The table lists the minimum direct gap and extinction coefficient at 589 nm of 11 crystals of three elements, calculated with r2SCAN in VASP 6.6.1.

```
crystal	minimum direct gap (eV)	extinction coefficient at 589 nm
AlAgS2 (Amm2)	0.58	0.100
Ge3PbTe4 (R3m)	0.99	2.670
Li3BiO4 (I-43m)	1.72	0.303
Ba3In2O6 (I4/mmm)	1.93	0.311
AlCuS2 (P6_3/mmc)	1.98	0.013
HfGeO3 (cubic perovskite)	2.16	0.021
CsPbI3 (Cmcm)	2.80	0.000
Ba3PbO4 (Amm2)	2.83	0.000
GeSnO4 (I-4)	3.64	0.000
CsCdF3 (cubic perovskite)	5.26	0.000
KCdF3 (cubic perovskite)	5.59	0.000
```

For most crystals in the table, a higher extinction coefficient at 589 nm corresponds to a smaller minimum direct gap. This does not hold for Ba3In2O6 and AlAgS2: Ba3In2O6 has the higher extinction coefficient at 589 nm of the two, 0.311 compared with 0.100, while its minimum direct gap of 1.93 eV is larger than the 0.58 eV of AlAgS2.